### Crystals that contain yttrium: computed band gap and volume per atom

PBE calculations with SIESTA were performed for 8 crystals that contain yttrium, and the resulting band gap and volume per atom are given in the table. Unlike the other quantities, the mean atomic mass is fixed by the chemical formula and requires no calculation.

```
crystal,structure,band gap (eV),volume per atom (Å³),mean atomic mass (u)
YTe,NiAs type,0.000,29.67,108
Y3ScO6,Cmc2_1,3.831,13.76,41
YGaInN3,I4mm,0.000,13.03,53
YNbO4,P2/c,3.290,12.48,41
YBi,rock salt,0.000,31.65,149
LaY2,P-6m2,0.000,34.31,106
Y2SeO2,P-3m1,2.155,17.55,58
YScAl2O6,I-42m,2.991,10.01,28
```

For the 4 crystals that contain oxygen, the band gap averages 3.067 eV, against 0.000 eV for all other entries. Crystals with a higher mean atomic mass tend to show a smaller band gap. This tendency is not followed by Y3ScO6 and YScAl2O6. Although the mean atomic mass of Y3ScO6 is higher (41 u against 28 u), its band gap of 3.831 eV is larger than the 2.991 eV of YScAl2O6.